Table of density, mean nearest-neighbour distance and minimum direct gap for crystals of space group R3m

Calculations with r2SCAN in VASP gave the density, mean nearest-neighbour distance and minimum direct gap of 8 crystals of space group R3m. The table shows the results. The mean atomic mass comes from the chemical formula, not from the calculations.

```
crystal    density (g/cm³)  mean nearest-neighbour distance (Å)  minimum direct gap (eV)  mean atomic mass (u)
Zn2TeS                 5.0                                2.416                      0.8                 72.60
ZrSnPb2O6              8.4                                2.123                      3.5                 72.03
GaIn3P4                4.6                                2.479                      0.9                 67.26
GaBAs2                 5.3                                2.179                      0.6                 57.59
AlCdPS                 3.7                                2.367                      2.3                 50.61
Sc2In2BN5              6.2                                2.182                      1.8                 40.04
LiBrO3                 2.8                                1.719                      4.2                 26.97
AlBN2                  3.3                                1.643                      4.6                 16.45
```

In this table, the minimum direct gap of AlBN2 is the largest, at 4.6 eV. That of GaBAs2 is the smallest, at 0.6 eV. In most cases, a larger minimum direct gap comes with a smaller mean nearest-neighbour distance. GaIn3P4 and GaBAs2 go against this trend. GaIn3P4 has the larger minimum direct gap of the two, 0.9 eV against 0.6 eV. Yet its mean nearest-neighbour distance is larger: 2.479 Å against 2.179 Å.